**Table of minimum optical phonon frequency and maximum zone-centre phonon frequency without LO shift for crystals that contain titanium**

The minimum optical phonon frequency and maximum zone-centre phonon frequency without LO shift given here for 11 crystals that contain titanium came from PET-OMat-S calculations run in UPET 0.3.1.

| crystal | structure | min. optical phonon at Γ (cm⁻¹) | max. phonon at Γ, no LO shift (cm⁻¹) |
|---|---|---|---|
| TiNbMo2O8 | C2/m | -673.32 | 744 |
| HfTi2MoO8 | C222 | -97.36 | 776 |
| TiCoAs | half-Heusler | 243.04 | 274 |
| SrTiBi2O6 | R32 | -254.97 | 692 |
| TiCo2NiSi2 | Pmc2_1 | 91.97 | 416 |
| TiAg | P4/nmm | 129.69 | 268 |
| TiMo | Cmmm | 175.99 | 221 |
| TiNi2RuSi8 | Cmmm | -46.85 | 380 |
| TiTaAl4 | F222 | -52.76 | 338 |
| TiRh4W | F-43m | -130.78 | 365 |
| TiCdN2 | P3m1 | -142.37 | 637 |

- Where the maximum zone-centre phonon frequency without LO shift was higher, the minimum optical phonon frequency was mostly lower.
- HfTi2MoO8 and SrTiBi2O6 did not fit this. The maximum zone-centre phonon frequency without LO shift of HfTi2MoO8 was higher (776 cm⁻¹ against 692 cm⁻¹), but its minimum optical phonon frequency, -97.36 cm⁻¹, was higher than the -254.97 cm⁻¹ of SrTiBi2O6.
- Of all entries, TiCoAs had the highest minimum optical phonon frequency, at 243.04 cm⁻¹, and TiNbMo2O8 the lowest, at -673.32 cm⁻¹.
- The mean minimum optical phonon frequency was -341.88 cm⁻¹ for the 3 crystals that contain oxygen and 33.49 cm⁻¹ for the rest.

Where the phonon table showed a negative frequency, that frequency was in fact imaginary, and the structure was therefore not stable in this form.